# Films with (010) faces that contain molybdenum compared by density of states near the Fermi level and work function

We take 12 films with (010) faces that contain molybdenum and compare their density of states near the Fermi level and work function, calculated with PBE using GPAW. Structure relaxation was done first, with PBEsol, and the values here build on those structures.

```
crystal         crystal structure                    film  DOS within 0.2 eV of the Fermi level (states/eV per atom)  work function (eV)
W2MoSi5Ge(010)                 Cm                   4.6 Å                                                       0.52                 4.5
Nb2WMo(010)                  Cmmm                   6.8 Å                                                       1.07                 4.6
TaW2Mo(010)                     –  9 Å, Mo at the surface                                                       0.71                 4.6
WMo(010)                     Cmmm                   8.9 Å                                                       0.78                 4.7
MoP2(010)                  Cmc2_1                  11.1 Å                                                       0.25                 4.8
Mo2Si3Ge(010)                Amm2                   9.1 Å                                                       0.47                 4.2
W3Mo(010)                    Cmmm                   8.9 Å                                                       0.71                 4.8
HfMoAs2(010)                 Imm2                   7.1 Å                                                       0.71                 4.4
TaWMo2Si8(010)               Cmm2                   3.9 Å                                                       1.11                 4.4
MoP4(010)                    C2/c                  11.1 Å                                                       0.49                 3.8
TiNbMo2(010)                 Imm2                   4.4 Å                                                       1.29                 4.3
WMoSi4(010)                  Cmmm                  11.7 Å                                                       0.42                 4.5
```

For the 7 crystals that contain tungsten, the mean work function comes to 4.6 eV. The others average 4.3 eV. In this table, work function and density of states near the Fermi level show no clear relation.